# Calculated ionisation energy, electron affinity and band gap of films with (100) faces

Calculated with LDA in SIESTA, the ionisation energy, electron affinity and band gap of 9 films with (100) faces are summarized in the following table. Each structure had been relaxed with PBEsol before the present calculations.

| crystal | crystal structure | film | ionisation energy (eV) | electron affinity (eV) | band gap (eV) |
|---|---|---|---|---|---|
| YSc2InN4(100) | I-4m2 | 11.6 Å | 3.81 | 2.9 | 0.950 |
| Ga5SbP4(100) | I-4m2 | 7.9 Å | 4.69 | 4.2 | 0.486 |
| Sn4PbSe5(100) | I4/mmm | 8.5 Å | 4.71 | 4.0 | 0.687 |
| Si3Ge2Sn(100) | Imm2 | 4.0 Å, H-capped | 4.83 | 3.3 | 1.503 |
| K2PtH4(100) | I4/mmm | 14.2 Å | 4.96 | 2.7 | 2.278 |
| Si5Ge(100) | I-4m2 | 3.9 Å, H-capped | 5.13 | 3.1 | 2.049 |
| LiGaS2(100) | Pmn2_1 | 5.7 Å | 6.20 | 4.1 | 2.131 |
| ScInO3(100) | C2/m | 11.5 Å | 6.32 | 4.3 | 1.973 |
| Al2O3(100) | C2/m | 11.5 Å | 7.34 | 3.0 | 4.378 |

- Of all entries, Al2O3(100) has the largest band gap (4.378 eV) and Ga5SbP4(100) the smallest (0.486 eV).
- There is a clear tendency for the ionisation energy to be higher in crystals whose band gap is larger.
- For K2PtH4(100) and ScInO3(100), the trend does not hold: the band gap is 2.278 eV for K2PtH4(100) and 1.973 eV for ScInO3(100), whereas the ionisation energy is 4.96 eV and 6.32 eV, respectively, so the ionisation energy of K2PtH4(100) is lower.